Below are minimum direct gap, volume per atom and density of 11 crystals of space group P31c. We calculated them with VASP 6.6.1 at the r2SCAN level.

| crystal | minimum direct gap (eV) | volume per atom (Å³) | density (g/cm³) |
|---|---|---|---|
| KAlSiO4 | 5.22 | 14.40 | 2.60 |
| KAlGeO4 | 4.50 | 15.35 | 3.13 |
| Si3N4 | 5.40 | 10.44 | 3.19 |
| KAlSnO4 | 3.34 | 17.35 | 3.40 |
| Zr3Si3N8 | 2.60 | 13.52 | 4.12 |
| Si3Ge3N8 | 4.19 | 11.33 | 4.34 |
| AlGa2Ag3S6 | 1.68 | 18.68 | 5.06 |
| Ge3N4 | 2.76 | 12.44 | 5.22 |
| Sn3N4 | 0.73 | 16.93 | 5.77 |
| Hf3Si3N8 | 2.98 | 13.26 | 6.54 |
| Bi2O3 | 2.05 | 16.00 | 9.67 |

On the whole, the density is lower in crystals whose minimum direct gap is larger. Hf3Si3N8 and AlGa2Ag3S6 go against this tendency. Hf3Si3N8 has the larger minimum direct gap (2.98 eV against 1.68 eV), but its density is higher (6.54 g/cm³ against 5.06 g/cm³). Among the entries, 5 contain silicon. Their minimum direct gap averages 4.08 eV, while the other crystals average 2.51 eV. Along KAlSiO4 5.22 eV, KAlGeO4 4.50 eV, KAlSnO4 3.34 eV, every step down the group gives a lower value of minimum direct gap.